# Overview of effective electron mass, band gap and density in crystals that contain germanium

Values of effective electron mass, band gap and density were calculated for 7 crystals that contain germanium using PBE in VASP 6.6.1 and are tabulated here.

| crystal | structure | electron mass (mₑ) | band gap (eV) | density (g/cm³) |
|---|---|---|---|---|
| Li2Al2Si3GeO12 | P1 | 0.52 | 4.520 | 3.36 |
| LuNbGe2O8 | I-4m2 | 2.01 | 2.870 | 6.21 |
| GeSnO4 | I-4 | 0.53 | 2.696 | 3.61 |
| ZrGeO4 | P-42_1m | 0.55 | 2.338 | 5.53 |
| Si4GePbN8 | Pm | 0.52 | 1.431 | 4.95 |
| SiGe4SnN8 | R3m | 0.24 | 1.403 | 6.21 |
| Zr2HfGeO8 | P-4m2 | 0.36 | 1.005 | 6.90 |

- In general, a higher density goes with a smaller band gap in this table.
- Compare LuNbGe2O8 and Si4GePbN8: the density is 6.21 g/cm³ for LuNbGe2O8 and 4.95 g/cm³ for Si4GePbN8, so LuNbGe2O8 has the higher density. Its band gap is nevertheless larger, at 2.870 eV against 1.431 eV.
- Of the crystals in the table, Li2Al2Si3GeO12 has the largest band gap, at 4.520 eV, and Zr2HfGeO8 has the smallest band gap, at 1.005 eV.